Crystals that contain oxygen: calculated band gap and formation energy

For 11 crystals that contain oxygen, the band gap and formation energy were calculated with PBE. The program used was SIESTA. The table below shows the results.

| crystal | structure | band gap (eV) | formation energy (eV/atom) |
|---|---|---|---|
| CO2 | P6_222 | 5.959 | −0.6707 |
| CaNi2O4 | Cmcm | 0.000 | −1.4288 |
| Ba2YCu4O8 | Cmmm | 0.000 | −1.7023 |
| NaLaRu2O6 | P4/mmm | 0.000 | −1.8160 |
| Sr2PbO3 | Immm | 0.000 | −2.0387 |
| HfNb2Pb3O9 | P4/mmm | 0.000 | −2.2963 |
| Ta2Cd2O7 | Fd-3m | 2.055 | −2.3267 |
| La3ZnO4 | P-43m | 0.000 | −2.4869 |
| Ba3TaSn2O9 | P4/mmm | 0.000 | −2.5820 |
| CsLiTa2O6 | Amm2 | 2.656 | −2.5997 |
| Sr2ZrRuO6 | P4/mmm | 0.000 | −2.6225 |

- The formation energy is highest for CO2, at −0.6707 eV/atom, and lowest for Sr2ZrRuO6, at −2.6225 eV/atom.
- There is no clear trend linking the formation energy to the band gap in this set of crystals.
- Although Ba3TaSn2O9 and CsLiTa2O6 are almost equal in formation energy (−2.5820 eV/atom, −2.5997 eV/atom), they differ clearly in band gap (0.000 eV, 2.656 eV).
- The 3 crystals that contain tantalum have a mean formation energy of −2.5028 eV/atom. The mean for the other crystals is −1.8828 eV/atom.